Table: minimum direct gap and energy above the bulk of sheets that contain sulfur

The table below gives the minimum direct gap and energy above the bulk of 11 sheets that contain sulfur, all calculated with rVV10 in VASP.

| crystal | form | minimum direct gap (eV) | energy above the bulk (J/m²) |
|---|---|---|---|
| Ge3SnSe2S2 | single layer | 1.381 | 0.51 |
| WMoTe3S | single layer | 1.131 | 0.46 |
| PtMoSeS3 | single layer | 0.349 | 0.42 |
| MoTeS | single layer | 1.264 | 0.43 |
| AgBP2S6 | 2 layers | 1.176 | 0.31 |
| ScGe2SbS5 | single layer | 0.962 | 0.44 |
| GeBi2Te2S2 | single layer | 1.011 | 0.41 |
| SnS2 | 4 layers | 1.494 | 0.38 |
| Bi4Se3S3 | 2 layers | 1.039 | 0.60 |
| GeSnS2 | 2 layers | 1.411 | 0.60 |
| CdSnSeS | 3 layers | 0.637 | 0.41 |

The energy above the bulk and the minimum direct gap seem to vary quite independently of each other in these crystals.